The 10 crystals of space group R3m in the table come with their formation energy and mean nearest-neighbour distance. These are revPBE results from VASP 6.6.1.

<table>
<tr><th>crystal</th><th>formation energy (eV/atom)</th><th>mean nearest-neighbour distance (Å)</th></tr>
<tr><td>VTlC2</td><td>0.93</td><td>1.9919</td></tr>
<tr><td>Si2Ge3C3</td><td>0.45</td><td>2.0425</td></tr>
<tr><td>SnPbBiP</td><td>0.22</td><td>2.8348</td></tr>
<tr><td>SnPbBiSb</td><td>0.14</td><td>3.1904</td></tr>
<tr><td>SnPbBiAs</td><td>0.13</td><td>2.9012</td></tr>
<tr><td>VAlC2</td><td>0.09</td><td>1.9154</td></tr>
<tr><td>AlBAsN</td><td>-0.49</td><td>1.8106</td></tr>
<tr><td>TiAgS2</td><td>-0.76</td><td>2.5604</td></tr>
<tr><td>HfAgS2</td><td>-0.85</td><td>2.6465</td></tr>
<tr><td>ZrAgS2</td><td>-0.89</td><td>2.6607</td></tr>
</table>

Of all entries, VTlC2 has the highest formation energy, 0.93 eV/atom. ZrAgS2 has the lowest one, -0.89 eV/atom. Knowing the formation energy tells little about the mean nearest-neighbour distance here. The series TiAgS2 -0.76 eV/atom, ZrAgS2 -0.89 eV/atom, HfAgS2 -0.85 eV/atom changes one element down a group. The formation energy rises at some steps and falls at others. 3 crystals in the table contain silver. Their mean formation energy is -0.83 eV/atom, compared with 0.21 eV/atom for the remaining ones.